Band gaps for crystals that contain aluminium

The table below gives the band gaps of 10 crystals that contain aluminium, which I calculated with HSE06 in VASP. Before these calculations, I relaxed all structures with LDA. I did not calculate the mean atomic mass. It follows from the chemical formula.

\begin{tabular}{lrrr}
\hline
crystal & structure & mean atomic mass (u) & band gap (eV) \\
\hline
Sc2AlInN4 & P2/m & 35.97 & 2.60 \\
ScAl2GaO6 & R3 & 26.46 & 6.61 \\
AlGa4As3P2 & R3m & 59.26 & 1.85 \\
Al2Ga3Sb3As2 & R3m & 77.83 & 0.48 \\
AlGa2InAs4 & Cm & 72.62 & 1.54 \\
LaLuAl2O6 & R32 & 46.38 & 6.76 \\
Al3Ga5As5N3 & P3m1 & 52.89 & 0.00 \\
ScAlO3 & R3c & 23.99 & 6.81 \\
GaAlN2 & P3m1 & 31.18 & 4.41 \\
InAlN2 & I-42d & 42.45 & 2.72 \\
\hline
\end{tabular}

Of all entries, ScAlO3 shows the largest band gap (6.81 eV) and Al3Ga5As5N3 the smallest (0.00 eV). Where the mean atomic mass is higher, the band gap tends to be smaller. AlGa2InAs4 and Al3Ga5As5N3 go against this: AlGa2InAs4 has the higher mean atomic mass of the two (72.62 u against 52.89 u), yet its band gap is larger (1.54 eV against 0.00 eV). Among the 3 entries that contain oxygen, the band gap averages 6.73 eV. The remaining crystals average 1.94 eV.